# Maximum atomic spin moment, mean nearest-neighbour distance and band gap in a set of crystals that contain caesium

This table collects r2SCAN results for the maximum atomic spin moment, mean nearest-neighbour distance and band gap of 7 crystals that contain caesium. I performed the calculations with the unnamed code. I list the mean atomic mass for reference. It follows from the chemical formula rather than from the calculations.

| crystal | max. spin moment of an atom (μB) | mean nearest-neighbour distance (Å) | band gap (eV) | mean atomic mass (u) |
|---|---|---|---|---|
| Cs2LiCoF6 (R-3m) | 3.12 | 2.179 | 0.00 | 44.6 |
| CsCoCl3 (P6_3/mmc) | 2.60 | 2.686 | 0.70 | 59.6 |
| Cs2NaCoF6 (R-3m) | 3.12 | 2.198 | 0.92 | 46.2 |
| CsVI3 (P6_3/mmc) | 2.68 | 3.116 | 1.66 | 112.9 |
| Cs2MnS2 (Ibam) | 4.23 | 2.896 | 2.03 | 77.0 |
| CsRbNi2Cl6 (P-6m2) | 1.60 | 2.638 | 2.31 | 54.8 |
| CsNiCl3 (P6_3/mmc) | 1.60 | 2.652 | 2.34 | 59.6 |

In terms of mean nearest-neighbour distance, CsVI3 (3.116 Å) and Cs2LiCoF6 (2.179 Å) mark the two ends of the set. A larger mean nearest-neighbour distance mostly goes along with a higher mean atomic mass in this set. These calculations do not show whether all of these crystals can be made, and some of them exist only on paper.